## Results for crystals that contain sodium: Young's modulus and minimum optical phonon frequency

For 13 crystals that contain sodium, the Young's modulus and minimum optical phonon frequency were calculated with PBE, using VASP 6.6.1, and are summarised in the table.

| crystal | Young's modulus (GPa) | min. optical phonon at Γ (cm⁻¹) |
|---|---|---|
| KNaTa2O6 (P4/mmm) | 286.24 | -50.2 |
| NaNiO2 (C2/m) | 157.54 | 179.5 |
| NaLiBi2O6 (R3) | 138.20 | 146.4 |
| NaMnO2 (C2/m) | 136.04 | 148.9 |
| Na2Sn2O3 (R-3m) | 55.58 | -140.9 |
| KNaTiF6 (F-43m) | 42.20 | 17.8 |
| NaCaLaCl6 (P312) | 27.91 | 40.1 |
| NaAuHg (P-6m2) | 25.66 | 39.4 |
| CsNaAu2 (P4/mmm) | 23.70 | 38.8 |
| Na2NiO2 (I4/mmm) | 22.15 | 112.3 |
| NaCaLaI6 (P312) | 18.64 | 31.9 |
| NaAgBrCl (R3m) | 11.73 | 57.1 |
| Na3CuBr4 (P-43m) | 9.93 | 37.3 |

The highest minimum optical phonon frequency in the table is found for NaNiO2 (179.5 cm⁻¹), the lowest for Na2Sn2O3 (-140.9 cm⁻¹). No consistent tendency linking the minimum optical phonon frequency to the Young's modulus is observed in the table. Imaginary phonon frequencies are listed as negative numbers in the table. Their presence means that the structure is not stable in this form.